# Crystals of four elements: elastic constant C44 and elastic constant C13

These 12 crystals of four elements are listed with their elastic constant C44 and elastic constant C13, which we calculated with PBEsol in the unnamed code.

| crystal | structure | C44 (GPa) | C13 (GPa) |
|---|---|---|---|
| Sr3BPO3 | P6_3/mmc | 32 | 29.5 |
| Na2TlAgO2 | I4mm | 3 | 29.6 |
| InCdSbS | R3m | 16 | 30.3 |
| Ga2In3As3P2 | R3m | 30 | 35.5 |
| GaInAsP | R3m | 32 | 36.4 |
| MgAg2SiSe4 | I-42m | 20 | 49.7 |
| HfVSiC | P4/mmm | 51 | 54.3 |
| Sc2Ga4FeGe2 | I4/mmm | 39 | 70.8 |
| HfAlCN | R3m | 80 | 96.2 |
| HfTiAsC | P3m1 | 33 | 129.0 |
| TaNbCN | P-6m2 | 149 | 130.3 |
| Nb4WC2N3 | P-6m2 | 216 | 145.7 |

Crystals with a higher elastic constant C44 tend to have a higher elastic constant C13 as well, though not in every case. The trend fails for Sr3BPO3 and MgAg2SiSe4. Sr3BPO3 leads in elastic constant C44, 32 GPa to 20 GPa, and yet its elastic constant C13 of 29.5 GPa is lower than the 49.7 GPa of MgAg2SiSe4. The elastic constant C13 spans from Sr3BPO3, at 29.5 GPa, to Nb4WC2N3, at 145.7 GPa.